We calculated the minimum optical phonon frequency, elastic constant C44 and elastic constant C33 of 7 crystals that contain silicon with r2SCAN in the unnamed code and give the results in the table.

\begin{tabular}{lrrr}
\hline
crystal & min. optical phonon at Γ (cm⁻¹) & C44 (GPa) & C33 (GPa) \\
\hline
WSi2 (I4/mmm) & 265 & 220.8 & 585 \\
MgSiAs2 (I-42d) & 86 & 47.5 & 77 \\
NbMoSi (P3m1) & 124 & 78.5 & 262 \\
VSiGe (P4/nmm) & 157 & 180.3 & 333 \\
TiPtRuSi2 (I-4m2) & 73 & 43.0 & 355 \\
TaSiC2 (R3m) & 153 & 62.4 & 403 \\
Ir4SiGe3 (R3) & 89 & 71.7 & 328 \\
\hline
\end{tabular}

In most cases a crystal whose minimum optical phonon frequency is higher than another's also has an elastic constant C44 that is higher. This does not hold for TaSiC2 against NbMoSi. With 153 cm⁻¹ its minimum optical phonon frequency is higher than the 124 cm⁻¹ of NbMoSi, but its elastic constant C44 is lower: 62.4 GPa compared with 78.5 GPa. The highest minimum optical phonon frequency in the set belongs to WSi2 at 265 cm⁻¹, the lowest to TiPtRuSi2 at 73 cm⁻¹.